Calculated density of states near the Fermi level and volume per atom of crystals that contain sulfur

We look at 9 crystals that contain sulfur. The table gives their density of states near the Fermi level and volume per atom. The values were calculated in VASP 6.6.1 with rev-vdW-DF2.

```json
[
  {"crystal": "SnS2", "structure": "P6_3/mmc", "DOS within 0.2 eV of the Fermi level (states/eV per atom)": 0.24, "volume per atom (Å³)": 22.4},
  {"crystal": "ZrS2", "structure": "P6_3/mmc", "DOS within 0.2 eV of the Fermi level (states/eV per atom)": 0.24, "volume per atom (Å³)": 22.2},
  {"crystal": "VSb2S6", "structure": "R3", "DOS within 0.2 eV of the Fermi level (states/eV per atom)": 0.39, "volume per atom (Å³)": 22.8},
  {"crystal": "Ge2BiSbS5", "structure": "R3m", "DOS within 0.2 eV of the Fermi level (states/eV per atom)": 0.14, "volume per atom (Å³)": 23.4},
  {"crystal": "Al3SbSeS2", "structure": "Cm", "DOS within 0.2 eV of the Fermi level (states/eV per atom)": 0.41, "volume per atom (Å³)": 21.8},
  {"crystal": "PtMoS4", "structure": "P2/m", "DOS within 0.2 eV of the Fermi level (states/eV per atom)": 0.56, "volume per atom (Å³)": 18.6},
  {"crystal": "MoSn2Se4S2", "structure": "P-3m1", "DOS within 0.2 eV of the Fermi level (states/eV per atom)": 0.23, "volume per atom (Å³)": 23.1},
  {"crystal": "CuS2", "structure": "R-3m", "DOS within 0.2 eV of the Fermi level (states/eV per atom)": 0.62, "volume per atom (Å³)": 16.1},
  {"crystal": "HfMoTe2S2", "structure": "P3m1", "DOS within 0.2 eV of the Fermi level (states/eV per atom)": 0.42, "volume per atom (Å³)": 23.3}
]
```

There is a trend. A higher density of states near the Fermi level tends to go with a smaller volume per atom. Compare HfMoTe2S2 and ZrS2. The density of states near the Fermi level is higher for HfMoTe2S2, 0.42 states/eV per atom against 0.24 states/eV per atom. Still, the volume per atom of HfMoTe2S2 is larger, 23.3 Å³ against 22.2 Å³. Of all the crystals, Ge2BiSbS5 has the largest volume per atom. It is 23.4 Å³. At the other end stands CuS2, with 16.1 Å³.